For 10 crystals that contain phosphorus, the effective hole mass, band gap and effective electron mass listed in the table are results of calculations carried out with SIESTA 5.4.2 at the PBE level. All crystals were first relaxed at the PBEsol level, and these structures were then used throughout. Unlike the other entries, the mean atomic mass is taken from the formula rather than from the calculations.

| crystal | structure | mean atomic mass (u) | hole mass (mₑ) | band gap (eV) | electron mass (mₑ) |
|---|---|---|---|---|---|
| Mg2Be4P3N | Cm | 19 | 0.380 | 0.56 | 0.5 |
| Al3In3Sb2As3P | P31m | 77 | 0.151 | 0.58 | 0.1 |
| Mg3AsP | P-42m | 36 | 0.582 | 0.81 | 0.1 |
| Ga6SbAsP4 | Cm | 62 | 0.159 | 0.88 | 0.1 |
| Ga3In3SbP5 | P31m | 69 | 0.173 | 0.91 | 0.1 |
| Mg3P2 | Pn-3m | 27 | 0.617 | 1.06 | 0.3 |
| Ca4SbPO | I4mm | 47 | 0.329 | 1.14 | 0.2 |
| AlGaInP3 | P3m1 | 51 | 0.249 | 1.25 | 0.1 |
| Al7GaAs6P2 | Imm2 | 48 | 0.246 | 1.29 | 0.2 |
| B3PC6N2 | P1 | 14 | 0.379 | 1.79 | 0.4 |

On the whole, the effective hole mass and the mean atomic mass move in opposite directions: where the effective hole mass is larger, the mean atomic mass is usually lower. One pair that goes against it is Mg3AsP and B3PC6N2. Although Mg3AsP has the larger effective hole mass, 0.582 mₑ compared with 0.379 mₑ, its mean atomic mass of 36 u is higher than the 14 u of B3PC6N2. Averaged over the 3 crystals that contain magnesium, the effective hole mass is 0.526 mₑ, while the other crystals average 0.241 mₑ. The effective hole mass spans the range from 0.151 mₑ for Al3In3Sb2As3P to 0.617 mₑ for Mg3P2.